The following table gives the lattice parameter a and band gap for 7 crystals of space group I-42d. Every entry is the result of an optB86b-vdW calculation performed with VASP.

```
crystal,a (Å),band gap (eV)
SiS2,5.431,2.905
MgSiAs2,5.950,1.203
AlAgTe2,6.356,1.080
MgGeAs2,6.001,0.565
AlAuTe2,6.273,0.208
GePbAs2,7.141,0.000
GeSnAs2,7.005,0.000
```

The lattice parameter a ranges from 5.431 Å for SiS2 to 7.141 Å for GePbAs2. There is a tendency, though not a strict one, for the lattice parameter a to decrease as the band gap increases. I note an exception in AlAgTe2 and MgGeAs2. Although AlAgTe2 has a larger band gap (1.080 eV) than MgGeAs2 (0.565 eV), its lattice parameter a of 6.356 Å is larger than the 6.001 Å found for MgGeAs2.